I calculated the shear modulus, Poisson's ratio and longitudinal speed of sound of 10 crystals that contain carbon with PET-OMat-S, using UPET, and the values are collected below.

```
crystal             shear modulus (GPa)  Poisson's ratio  longitudinal speed of sound (km/s)
GeSnPb6C4 (C2)                    26.78            0.293                                 3.3
Zr2VC (P6_3/mmc)                  45.09            0.331                                 5.3
AlWCN (P3m1)                      58.70            0.371                                 5.9
ErNbC2 (R-3m)                    145.12            0.210                                 6.6
VGaC2 (R3m)                       49.45            0.356                                 6.7
ZrSiC2 (R3m)                      54.39            0.341                                 7.2
ScGa3C3 (P6_3/mmc)               111.38            0.192                                 7.2
GeSnC6 (P-42m)                   138.35            0.237                                 8.4
NbVC2 (Fd-3m)                    171.66            0.244                                 8.6
Si7C (P-43m)                      65.29            0.237                                 8.8
```

Broadly, the longitudinal speed of sound rises with the shear modulus across the table, though not in every case. This does not hold for ErNbC2 and Si7C. With 145.12 GPa against 65.29 GPa, ErNbC2 has the higher shear modulus, yet its longitudinal speed of sound is lower: 6.6 km/s against 8.8 km/s. The longitudinal speed of sound ranges from 3.3 km/s for GeSnPb6C4 to 8.8 km/s for Si7C.